Each row below is one of 9 elemental crystals, with its density, bulk modulus, shear modulus and mean nearest-neighbour distance as calculated by DFTB+ using SCC-DFTB.

| crystal | structure | density (g/cm³) | bulk modulus (GPa) | shear modulus (GPa) | mean nearest-neighbour distance (Å) |
|---|---|---|---|---|---|
| Si | Cmcm | 2.121 | 85.11 | 49.57 | 2.35 |
| Si | C2/m | 2.198 | 89.94 | 56.03 | 2.35 |
| Si | P6_3/mmc | 2.290 | 97.92 | 61.86 | 2.36 |
| Si | diamond | 2.293 | 97.74 | 61.96 | 2.36 |
| Si | R-3 | 2.567 | 100.13 | 61.97 | 2.37 |
| C | P6_3/mmc | 3.534 | 531.31 | 567.87 | 1.54 |
| C | R-3 | 3.540 | 510.82 | 556.50 | 1.50 |
| C | P4_32_12 | 3.544 | 464.53 | 515.91 | 1.57 |
| C | Ia-3 | 3.561 | 542.55 | 587.78 | 1.47 |

There is a general trend in the table for the shear modulus to be higher where the density is higher. An example that goes the other way: the density of C (P4_32_12) (3.544 g/cm³) is higher than that of C (P6_3/mmc) (3.534 g/cm³), and still C (P4_32_12) has a lower shear modulus, 515.91 GPa compared with 567.87 GPa. Among the crystals in the table, C (Ia-3) has the highest density at 3.561 g/cm³, and Si (Cmcm) has the lowest at 2.121 g/cm³.